Table of density and mean nearest-neighbour distance: crystals that contain lead

I computed the density and mean nearest-neighbour distance for 11 crystals that contain lead with PET-OMAD-S, using UPET, and collect the results in the following table. I obtained the mean atomic mass from the formula of each crystal, not from the calculations.

```
crystal            mean atomic mass (u)  density (g/cm³)  mean nearest-neighbour distance (Å)
Li2PbAsN (P4/mmm)                  62.0              6.4                               2.2928
PbF2 (P4_12_12)                    81.7              7.6                               2.3416
Si3Ge4Pb (Pmm2)                    72.7              5.2                               2.4359
SiGe2Pb (P3m1)                     95.1              6.1                               2.5040
GePbSeS (Pmc2_1)                   97.7              6.9                               2.5310
Li4AlAu2Pb (R3m)                   82.0              8.4                               2.6627
SiSnPb2 (P3m1)                    140.3              6.9                               2.7437
Pd6SnPb (Fm-3m)                   120.6             12.5                               2.8323
Pb7Bi4Se13 (C2/m)                 138.0              8.0                               2.8921
SrPbSe2 (R-3m)                    113.2              6.4                               3.0840
CsPbI2Cl (P4/mmm)                 125.9              4.8                               3.2121
```

The mean nearest-neighbour distance ranges from 2.2928 Å for Li2PbAsN up to 3.2121 Å for CsPbI2Cl. Crystals with a higher mean atomic mass mostly have a larger mean nearest-neighbour distance as well. Not every pair follows this. For SiSnPb2 the mean atomic mass is 140.3 u and for SrPbSe2 it is 113.2 u, so SiSnPb2 has the higher mean atomic mass, yet the mean nearest-neighbour distance of SiSnPb2, 2.7437 Å, is smaller than that of SrPbSe2, 3.0840 Å.

These results say nothing about whether each crystal can be made. A few exist only on paper.